Listed here are mean nearest-neighbour distance, maximum atomic spin moment and work function for 11 films that contain iron. The values were obtained from calculations with PBEsol in VASP 6.6.1.

| crystal | crystal structure | film | mean nearest-neighbour distance (Å) | max. spin moment of an atom (μB) | work function (eV) |
|---|---|---|---|---|---|
| MnFeNi(110) | I4mm | 5.2 Å | 2.4032 | 3.7 | 4.5 |
| Fe3Ni2Pt(100) | Cmmm | 3.6 Å | 2.4100 | 3.0 | 4.8 |
| Fe3CoNiPt(110) | P4mm | 3.7 Å | 2.4000 | 2.9 | 4.9 |
| AlFe3Co2(110) | P4/mmm | 7.9 Å | 2.3775 | 2.9 | 4.8 |
| Fe3Pd(111) | Cu3Au type | 8.5 Å | 2.5404 | 2.8 | 4.9 |
| AlFeCo2(110) | – | 8 Å, Al at the surface | 2.3695 | 2.6 | 4.8 |
| MnFeCo(001) | – | 12 Å, Mn at the surface | 2.4108 | 2.5 | 4.8 |
| AlFe2Co(110) | P4/mmm | 3.8 Å | 2.3557 | 2.4 | 4.6 |
| CrFeAs(100) | P4/nmm | 3.6 Å | 2.3382 | 2.3 | 4.7 |
| MnFe2(001) | Fmmm | 11.9 Å | 2.3844 | 2.2 | 5.0 |
| CsFe2SiAs(100) | I4mm | 3.7 Å | 2.5214 | 2.2 | 4.0 |

Of the listed crystals, Fe3Pd(111) has the largest mean nearest-neighbour distance, at 2.5404 Å, and CrFeAs(100) the smallest, at 2.3382 Å. The mean nearest-neighbour distance and the maximum atomic spin moment do not appear to be related in any clear way here. Values of maximum atomic spin moment of 3.7 μB for MnFeNi(110) and 2.9 μB for Fe3CoNiPt(110) are found, despite nearly equal values of mean nearest-neighbour distance of 2.4032 Å and 2.4000 Å.